With PET-MAD-S 1.6 in UPET, the shear modulus, formation energy and bulk modulus were calculated for 20 crystals that contain sodium. The table collects the results.

| crystal | structure | shear modulus (GPa) | formation energy (eV/atom) | bulk modulus (GPa) |
|---|---|---|---|---|
| NaCuI2 | P4/mmm | 15.3 | −0.7623 | 31 |
| NaSr2CBr | P4mm | 13.9 | −0.3898 | 21 |
| Rb2Na2Se3S3 | Cm | 10.3 | −0.8484 | 19 |
| NaCuAg2I4 | P-42m | 4.4 | −0.6512 | 25 |
| NaLi2Sc3N3Cl3 | Cm | 43.1 | −1.8454 | 69 |
| Na4Au2SbAs | Amm2 | 13.2 | −0.5655 | 26 |
| NaGaTe2 | I4/mcm | 10.9 | −0.7378 | 25 |
| Na2Mg2SbAs | Pmma | 12.7 | −0.7243 | 29 |
| NaCdSi | P4/nmm | 14.2 | 0.1051 | 25 |
| Na2LiAs3S6 | P2/m | 36.8 | −0.4773 | 63 |
| KNa3Al2In2 | P-4m2 | 14.6 | −0.0356 | 27 |
| Rb3NaH4 | C2 | 9.8 | −0.2033 | 14 |
| Na6BiP | P-6m2 | 10.2 | −0.4630 | 21 |
| NaScAg2AsP | P321 | 34.6 | −0.6354 | 65 |
| NaLaZnCd3P4 | Pm | 30.3 | −0.6509 | 59 |
| Rb2NaBiF6 | P4/mmm | 18.9 | −2.8003 | 38 |
| NaCuSi | P6_3/mmc | 16.8 | 0.1291 | 45 |
| NaLaZn3CdP4 | Pm | 36.2 | −0.6991 | 64 |
| KNa3Ga6 | I4mm | 14.9 | −0.1741 | 31 |
| Na2HCl | R-3m | 13.8 | −1.1499 | 22 |

Knowing the bulk modulus of a crystal here says little about its formation energy. The 3 crystals that contain rubidium have a mean formation energy of −1.2840 eV/atom. For the others, the mean is −0.5722 eV/atom. At the top end of the formation energy range stands NaCuSi with 0.1291 eV/atom. The bottom end is Rb2NaBiF6 with −2.8003 eV/atom.